Calculated density and mean nearest-neighbour distance of crystals that contain copper

For 8 crystals that contain copper, the table gives the density and mean nearest-neighbour distance as calculated with MACE-MPA-0 in MACE. Unlike the other columns, the mean atomic mass is fixed by the formula alone.

```
crystal             density (g/cm³)  mean nearest-neighbour distance (Å)  mean atomic mass (u)
CuAuSn8 (C222)                7.904                                2.819                   121
Mn3Cu3Sn2 (P-6m2)             8.185                                2.666                    74
CuAg4AuSn4 (Pm)               8.824                                2.817                   117
La2TiCuO6 (Fm-3m)             6.569                                2.113                    49
Al8Cu3Rh (C2)                 4.676                                2.521                    42
ZnCu2SiTe4 (I-42m)            5.498                                2.602                    91
Zn4Cu4AsP3 (P-43m)            5.969                                2.465                    57
CdCuAgSnSe4 (I-4)             5.493                                2.520                    90
```

No crystal in the table exceeds the mean nearest-neighbour distance of CuAuSn8 (2.819 Å), and none falls below that of La2TiCuO6 (2.113 Å). The mean nearest-neighbour distance and the mean atomic mass tend to increase together across the table. The tendency does not hold for Al8Cu3Rh and Zn4Cu4AsP3: the mean nearest-neighbour distance of Al8Cu3Rh is larger (2.521 Å against 2.465 Å), but its mean atomic mass, 42 u, is lower than that of Zn4Cu4AsP3, 57 u. Nearly equal in mean nearest-neighbour distance (2.521 Å and 2.520 Å), Al8Cu3Rh and CdCuAgSnSe4 differ clearly in mean atomic mass (42 u and 90 u).